### Worked example: minimum direct gaps of crystals that contain mercury

We start from a table of 7 crystals that contain mercury. The columns give the minimum direct gaps, which were obtained from PBE0@PBE calculations run in GPAW 26.7.0. The atomic positions and cell shapes were taken from a relaxation with r2SCAN+D3(BJ). Unlike the other columns, the mean atomic mass was not calculated with the method above but worked out from the formula.

| crystal | structure | mean atomic mass (u) | minimum direct gap (eV) |
|---|---|---|---|
| HgTe | P3_221 | 164.09 | 1.87 |
| HgI | I4/mmm | 163.75 | 3.27 |
| HgSe | P3_221 | 139.78 | 2.04 |
| HgCl | I4/mmm | 118.02 | 4.54 |
| HgS | P3_221 | 116.33 | 2.88 |
| Hg3Bi2S2Cl8 | C2/m | 91.16 | 4.84 |
| Hg2SO4 | P2/c | 71.03 | 4.81 |

The largest minimum direct gap in the table belongs to Hg3Bi2S2Cl8 (4.84 eV). The smallest belongs to HgTe (1.87 eV). As a rule, a larger minimum direct gap tends to come with a lower mean atomic mass in this table, though not in every case. Compare HgI and HgSe. HgI has the larger minimum direct gap, 3.27 eV against 2.04 eV. But its mean atomic mass, 163.75 u, is higher than the 139.78 u of HgSe. The 3 crystals that contain sulfur have a mean minimum direct gap of 4.18 eV. For the others, the mean is 2.93 eV. A simple case is HgS 2.88 eV, HgSe 2.04 eV, HgTe 1.87 eV. Moving down the group, the minimum direct gap decreases at every step.